Surface energy, band gap, electron affinity and mean nearest-neighbour distance of films that contain gallium from calculation

We calculated the surface energy, band gap, electron affinity and mean nearest-neighbour distance of 7 films that contain gallium with PBEsol in Quantum ESPRESSO 7.5, and the table collects the results.

```
crystal	crystal structure	film	surface energy (J/m²)	band gap (eV)	electron affinity (eV)	mean nearest-neighbour distance (Å)
ScGaHgO4(11-20)	R3m	5.0 Å	0.630	2.476	4.284	1.875
Li3Al2GaO6(010)	C2/m	8.5 Å	2.062	3.412	2.663	1.890
Ga2PN(100)	Pmn2_1	3.5 Å	0.515	2.612	3.055	1.949
GaP(110)	zinc blende	15.4 Å	0.887	0.997	4.301	2.340
AlGa2AsP2(010)	Cm	5.9 Å	0.906	0.282	5.087	2.357
Al2GaIn2As5(010)	Cm	4.1 Å	0.547	1.632	3.717	2.445
BaLiGaP2(100)	I-4m2	4.0 Å	0.635	0.898	2.674	2.460
```

Comparing any two crystals, the one with the larger mean nearest-neighbour distance usually has the smaller band gap. The tendency does not hold for Li3Al2GaO6(010) and ScGaHgO4(11-20). Although Li3Al2GaO6(010) has the larger mean nearest-neighbour distance, 1.890 Å compared with 1.875 Å, its band gap of 3.412 eV is larger than the 2.476 eV of ScGaHgO4(11-20). The band gap ranges from 0.282 eV for AlGa2AsP2(010) to 3.412 eV for Li3Al2GaO6(010). The 4 crystals that contain phosphorus have a mean band gap of 1.197 eV, the others one of 2.507 eV.